Comparing crystals of space group P3m1 by Poisson's ratio, elastic constant C44 and maximum zone-centre phonon frequency without LO shift

None of the numbers below were measured. The Poisson's ratio, elastic constant C44 and maximum zone-centre phonon frequency without LO shift of these 9 crystals of space group P3m1 were calculated with PBEsol in the unnamed plane-wave code.

| crystal | Poisson's ratio | C44 (GPa) | max. phonon at Γ, no LO shift (cm⁻¹) |
|---|---|---|---|
| GaIn5Sb6 | 0.295 | 16.9 | 198 |
| SiGe2Pb3 | 0.287 | 19.2 | 285 |
| GaIn5P6 | 0.289 | 28.0 | 356 |
| SiGe2Sn3 | 0.249 | 30.0 | 331 |
| MgZn2O3 | 0.358 | 40.3 | 609 |
| MoSi3C4 | 0.238 | 108.4 | 831 |
| Si4SnC5 | 0.196 | 123.1 | 920 |
| Si4GeC5 | 0.176 | 150.8 | 913 |
| NbMo3CN3 | 0.221 | 276.5 | 688 |

No crystal in the table exceeds the elastic constant C44 of NbMo3CN3, at 276.5 GPa, and none falls below that of GaIn5Sb6, at 16.9 GPa. The elastic constant C44 generally follows the maximum zone-centre phonon frequency without LO shift. Crystals with a higher maximum zone-centre phonon frequency without LO shift mostly show a higher elastic constant C44, even if not all of them do. Not every crystal fits. Si4SnC5 has a maximum zone-centre phonon frequency without LO shift of 920 cm⁻¹ and NbMo3CN3 one of 688 cm⁻¹, so the maximum zone-centre phonon frequency without LO shift of Si4SnC5 is higher. Yet the elastic constant C44 of Si4SnC5 is lower: 123.1 GPa against 276.5 GPa. Among the 4 crystals that contain carbon, the mean elastic constant C44 is 164.7 GPa. The remaining crystals average 26.9 GPa.